# Minimum direct gap and effective electron mass of crystals that contain tellurium

This memo covers 12 crystals that contain tellurium. Their minimum direct gap and effective electron mass come from PBEsol+D3(BJ) calculations run in GPAW and are given in the table that follows. The structures used here were first relaxed with r2SCAN+D3(BJ). The tabulated values were then calculated on those fixed structures.

```
crystal            minimum direct gap (eV)  electron mass (mₑ)
Ga4TeSeS2 (Cm)                        0.93                 0.2
TeCl4 (I4_1/amd)                      2.90                 1.6
Ga8Te2Se3S3 (Cm)                      0.86                 0.2
TeBr4 (I4_1/amd)                      2.32                 1.2
GaSb3Te2SeS3 (Cm)                     0.53                 0.3
Al8Te2Se3S3 (Cm)                      1.17                 0.4
Al2TeSe (P-6m2)                       1.09                 0.5
In8Te2Se3S3 (Cm)                      0.35                 0.1
TeI4 (I4_1/amd)                       1.41                 1.2
Bi3SbTe4S2 (Cm)                       0.35                 0.1
BiTeI (P3m1)                          1.22                 0.3
TeBr2 (rutile)                        0.67                 0.4
```

For TeCl4 2.90 eV, TeBr4 2.32 eV, TeI4 1.41 eV, where only one element changes down a group of the periodic table, the minimum direct gap decreases throughout. Sorting by effective electron mass and by minimum direct gap gives broadly similar orders, since crystals with a larger effective electron mass tend to have a larger minimum direct gap. GaSb3Te2SeS3 and Ga4TeSeS2 go against this tendency. The effective electron mass of GaSb3Te2SeS3 (0.3 mₑ) is larger than that of Ga4TeSeS2 (0.2 mₑ), yet its minimum direct gap (0.53 eV) is smaller than the minimum direct gap of Ga4TeSeS2 (0.93 eV). Averaged over the 6 crystals that contain sulfur, the minimum direct gap is 0.70 eV, compared with 1.60 eV for the remaining crystals. These results do not establish that each crystal can be made. Some of them exist only as calculated structures.